The table lists the defect formation energy and maximum gap near the Fermi level of 8 point defects in crystals that contain tellurium, calculated with PBE+D3(BJ) in VASP.

| crystal | crystal structure | defect | defect formation energy (eV) | max. gap near the Fermi level (eV) |
|---|---|---|---|---|
| WMoTe2S2 | P3m1 | Te vacancy (next to 3 W), cell of 23 atoms | 2.287 | 0.214 |
| Sb4Te3Se3 | Pm | Te vacancy (site 1 of 6), cell of 39 atoms | 1.397 | 0.310 |
| BiTeCl | P6_3mc | Bi interstitial, −1% biaxial strain in the (0001) plane, cell of 25 atoms | 1.921 | 0.337 |
| Al2TeSe | R3m | Se-on-Te antisite, cell of 52 atoms | -0.876 | 1.003 |
| Bi3SbTe4Se2 | R3m | Se vacancy (site 2 of 2), cell of 29 atoms | 1.755 | 0.267 |
| Ga2TeSe | R3m | Ga vacancy (next to 1 Ga and 3 Te), cell of 27 atoms | 2.135 | 0.449 |
| Mo2TeSeS2 | P3m1 | Te-on-Mo antisite (next to 6 S), cell of 24 atoms | 5.139 | 0.320 |
| Te6Br2O11 | Cmcm | O vacancy (site 1 of 4), cell of 37 atoms | 2.673 | 1.873 |

Defect formation energy and maximum gap near the Fermi level do not appear to be linked in any clear way here. The Te-on-Mo antisite in Mo2TeSeS2 has the highest defect formation energy in the table (5.139 eV), and the Se-on-Te antisite in Al2TeSe has the lowest defect formation energy (-0.876 eV). Only neutral defects are considered, and the reference for exchanged atoms is the pure elements.